**Computed Young's modulus, Poisson's ratio and elastic constant C44 for crystals of space group P-3m1 that contain silicon**

For 16 crystals of space group P-3m1 that contain silicon, the Young's modulus, Poisson's ratio and elastic constant C44 were calculated with PET-OMat-S, using UPET 0.3.1. The results are given in the following table.

| crystal | Young's modulus (GPa) | Poisson's ratio | C44 (GPa) |
|---|---|---|---|
| BaSi2 | 74.0 | 0.25 | 47.60 |
| Ba2EuSi6 | 75.8 | 0.26 | 47.02 |
| Ba2CaSi6 | 82.4 | 0.24 | 46.47 |
| NbAlSiC | 85.5 | 0.39 | 4.22 |
| YAl2SiGe | 102.0 | 0.26 | 52.94 |
| CoPd2Si6 | 106.4 | 0.37 | 38.84 |
| CoRu2Si6 | 107.4 | 0.39 | 62.16 |
| CoIr2Si6 | 123.2 | 0.38 | 57.97 |
| Co2PtSi6 | 135.4 | 0.35 | 53.21 |
| Ti3MoSi2 | 163.1 | 0.33 | 47.99 |
| Ni7RuSi4 | 175.2 | 0.36 | 56.46 |
| Ni7IrSi4 | 177.2 | 0.36 | 57.50 |
| FeCo2Si6 | 178.1 | 0.29 | 62.58 |
| Ta4V6SiPb | 181.5 | 0.33 | 71.28 |
| Ta4V6SiSn | 186.8 | 0.33 | 77.59 |
| ZrSi2N3 | 341.7 | 0.24 | 130.39 |

Ordering the crystals by Poisson's ratio did not bring their elastic constant C44 into any evident pattern. Among the crystals in the table, 3 contain barium. Their mean Poisson's ratio was 0.25, while that of the others was 0.34. Calculations of this kind did not establish whether all of these crystals could be made, and some of them existed only on paper.